Calculated here with MACE-MPA-0+D3(BJ) in MACE 0.3.16: formation energy, volume per atom and density of 6 crystals of three elements, one row per crystal. The mean atomic mass follows from the formula alone and is not an output of the runs.

| crystal | structure | formation energy (eV/atom) | volume per atom (Å³) | density (g/cm³) | mean atomic mass (u) |
|---|---|---|---|---|---|
| ZrTiI8 | C2 | -1.1906 | 38.492 | 4.98 | 115 |
| RbK5Br6 | C2/m | -2.0218 | 36.137 | 2.91 | 63 |
| Ga4SbAs3 | P-43m | -0.2464 | 24.194 | 5.37 | 78 |
| Bi2Te2S | R3m | -0.2951 | 30.818 | 7.60 | 141 |
| Ca2OsH6 | Fm-3m | -0.7112 | 10.156 | 5.02 | 31 |
| Mg3ZnO4 | R-3m | -2.6005 | 9.483 | 4.43 | 25 |

On the whole, formation energy and density rise together. Where the formation energy is higher, the density is mostly higher too. Not every pair follows the tendency. The formation energy of RbK5Br6 is higher than that of Mg3ZnO4 (-2.0218 eV/atom versus -2.6005 eV/atom), while its density of 2.91 g/cm³ is lower than the 4.43 g/cm³ of Mg3ZnO4. At the top of the range sits Ga4SbAs3, with a formation energy of -0.2464 eV/atom. Mg3ZnO4 is at the bottom with -2.6005 eV/atom.